This screening covers 9 crystals of space group R32. For each crystal, the minimum optical phonon frequency, volume per atom and formation energy were computed at the SevenNet-l3i5 level using SevenNet 0.13.0.

```
crystal,min. optical phonon at Γ (cm⁻¹),volume per atom (Å³),formation energy (eV/atom)
AlGaO3,176,9.4,-2.409
YScO3,155,13.4,-3.492
RbHg2BO3F2,-48,21.4,-1.553
NaBe2BO3F2,-73,11.0,-2.798
HgSiO3,-89,11.0,-1.372
LaAl2InO6,-119,10.8,-2.716
KLiNb2O6,-213,12.6,-2.384
CaHfRu2O6,-228,11.4,-1.848
BaZrAl2O6,-229,11.1,-2.830
```

The formation energy of HgSiO3 is the highest in this set, at −1.372 eV/atom. At the other end, YScO3 has a formation energy of −3.492 eV/atom. The data give no sign of a systematic connection between volume per atom and formation energy. HgSiO3 and BaZrAl2O6 have nearly the same volume per atom, at 11.0 Å³ and 11.1 Å³. Their formation energies differ clearly, at −1.372 eV/atom and −2.830 eV/atom. Imaginary phonon frequencies appear in the table as negative values. A structure with at least one of them is not stable in this form.